Calculated density, formation energy and volume per atom of crystals of space group P-3m1

This table collects SevenNet-l3i5 results for the density, formation energy and volume per atom of 16 crystals of space group P-3m1. I performed the calculations with SevenNet 0.13.0.

<table>
<tr><th>crystal</th><th>density (g/cm³)</th><th>formation energy (eV/atom)</th><th>volume per atom (Å³)</th></tr>
<tr><td>AlNi2</td><td>6.93</td><td>-0.5207</td><td>11.539</td></tr>
<tr><td>MnAg2N2</td><td>8.19</td><td>0.3008</td><td>12.118</td></tr>
<tr><td>TiTaNbC3</td><td>9.02</td><td>-0.7141</td><td>10.973</td></tr>
<tr><td>Gd8Se3SO8</td><td>7.60</td><td>-3.0900</td><td>18.076</td></tr>
<tr><td>ZrGe3Sn2O9</td><td>5.42</td><td>-1.4033</td><td>14.105</td></tr>
<tr><td>HfAl2PbO6</td><td>7.14</td><td>-2.5430</td><td>12.461</td></tr>
<tr><td>NiCu</td><td>9.01</td><td>0.0114</td><td>11.264</td></tr>
<tr><td>Al3CoNi2</td><td>5.99</td><td>-0.6689</td><td>11.887</td></tr>
<tr><td>KTlCl2</td><td>3.83</td><td>-1.5168</td><td>34.033</td></tr>
<tr><td>La2ScIn9</td><td>7.17</td><td>-0.4429</td><td>26.182</td></tr>
<tr><td>Zr2NbN3</td><td>7.43</td><td>-1.4536</td><td>11.825</td></tr>
<tr><td>TaWC2</td><td>14.19</td><td>0.0214</td><td>11.377</td></tr>
<tr><td>Hf2TiC3</td><td>10.34</td><td>-0.9434</td><td>11.802</td></tr>
<tr><td>Rb2SnF6</td><td>4.10</td><td>-2.7976</td><td>18.156</td></tr>
<tr><td>Lu2YF9</td><td>5.91</td><td>-4.1543</td><td>14.270</td></tr>
<tr><td>ZrSiO4</td><td>2.21</td><td>-2.8042</td><td>23.003</td></tr>
</table>

Of all entries, KTlCl2 has the largest volume per atom (34.033 Å³) and TiTaNbC3 the smallest (10.973 Å³). Across the table, the volume per atom and the density broadly move in opposite directions. Compare Gd8Se3SO8 and Al3CoNi2. The volume per atom of Gd8Se3SO8 is larger (18.076 Å³ against 11.887 Å³), but its density is higher (7.60 g/cm³ against 5.99 g/cm³), contrary to the tendency. The higher density of Gd8Se3SO8 compared with Al3CoNi2 comes from its heavier atoms, with a mean atomic mass of 82.75 u against 42.88 u. Density equals the mean atomic mass over the volume per atom, so the greater mass outweighs the larger volume per atom of Gd8Se3SO8.